### Calculated densities of states near the Fermi level of crystals of the CsCl type

Calculations with PBE in PySCF give the densities of states near the Fermi level of the 16 crystals of the CsCl type collected in the table. Before these calculations, the structures were relaxed with PBEsol. The mean atomic mass needs no calculation of this kind, since it follows from the formula alone.

```
crystal  mean atomic mass (u)  DOS within 0.2 eV of the Fermi level (states/eV per atom)
DyMg                     93.4                                                      6.915
HfNb                    135.7                                                      1.872
YMg                      56.6                                                      1.219
LaMg                     81.6                                                      0.983
LaZn                    102.1                                                      0.970
CoSi                     43.5                                                      0.736
GaCo                     64.3                                                      0.594
ZnNi                     62.0                                                      0.577
SiPb                    117.6                                                      0.565
AlNi                     42.8                                                      0.414
PtBi                    202.0                                                      0.405
InCu                     89.2                                                      0.401
AlCo                     43.0                                                      0.398
AlRh                     64.9                                                      0.262
ZnAg                     86.6                                                      0.237
RuSi                     64.6                                                      0.121
```

Ordering the crystals by mean atomic mass does not bring any evident order to their density of states near the Fermi level.